## Films that contain mercury compared by band gap, electron affinity and ionisation energy

The table below lists the band gap, electron affinity and ionisation energy of 8 films that contain mercury, calculated with PBE in VASP 6.6.1. Prior to the calculations, each structure was relaxed with PBEsol.

| crystal | crystal structure | film | band gap (eV) | electron affinity (eV) | ionisation energy (eV) |
|---|---|---|---|---|---|
| Cd4HgTe5(100) | Imm2 | 9.2 Å | 1.3 | 3.906 | 5.17 |
| Cd2HgTe2Se(11-20) | P3m1 | 4.5 Å | 1.7 | 3.597 | 5.29 |
| HgSe(11-20) | wurtzite | 6.5 Å | 1.1 | 4.425 | 5.49 |
| HgTe(110) | zinc blende | 11.5 Å | 0.4 | 4.385 | 4.79 |
| Hg2TeS(11-20) | R3m | 4.4 Å | 1.3 | 3.936 | 5.22 |
| CdHg2S3(11-20) | P3m1 | 6.2 Å | 1.2 | 4.435 | 5.59 |
| CdHgTeS(11-20) | – | 9 Å, S at the surface | 0.6 | 4.803 | 5.40 |
| CdHgTeSe(11-20) | – | 9 Å, Se at the surface | 0.8 | 4.549 | 5.30 |

Electron affinity ranges from 3.597 eV for Cd2HgTe2Se(11-20) up to 4.803 eV for CdHgTeS(11-20). Where band gap is larger, electron affinity is usually smaller. Against the tendency, CdHg2S3(11-20) shows a larger band gap than HgTe(110) (1.2 eV vs. 0.4 eV), while its electron affinity is larger (4.435 eV vs. 4.385 eV).